For 16 crystals that contain nitrogen, densities of states near the Fermi level were calculated with PBE in CP2K and are given in the table. The structures used here came from an earlier relaxation with PBEsol. The mean atomic mass needed no calculation beyond the formula.

| crystal | structure | mean atomic mass (u) | DOS within 0.2 eV of the Fermi level (states/eV per atom) |
|---|---|---|---|
| ZrCr3CN3 | P3m1 | 38 | 0.572 |
| Ti2MoN3 | P-3m1 | 39 | 0.505 |
| Ti2MoN3 | I4/mmm | 39 | 0.498 |
| NbMo2CN2 | Pm | 54 | 0.417 |
| NbMoN2 | P-3m1 | 54 | 0.380 |
| LaNiBN | P4/nmm | 56 | 0.396 |
| Cd3BN3 | P4/mmm | 56 | 0.080 |
| Ga3As2N | P3m1 | 62 | 0.097 |
| ZnCd2N2 | I4/mmm | 64 | 0.094 |
| TiTaCN | R3m | 64 | 0.326 |
| HfNb3CN3 | Amm2 | 64 | 0.302 |
| TaNb3N4 | P-6m2 | 64 | 0.094 |
| Nb6CN2 | P312 | 66 | 0.330 |
| Hf2VMo2N5 | R3m | 67 | 0.470 |
| NbW3CN3 | P3m1 | 87 | 0.383 |
| WMoN | I4_1md | 98 | 0.619 |

The highest density of states near the Fermi level was found for WMoN, at 0.619 states/eV per atom. The lowest density of states near the Fermi level was that of Cd3BN3, at 0.080 states/eV per atom. Sorting by mean atomic mass gave no clear order in density of states near the Fermi level. Averaged over the 6 crystals that contain molybdenum, the density of states near the Fermi level was 0.481 states/eV per atom. For the rest it was 0.267 states/eV per atom.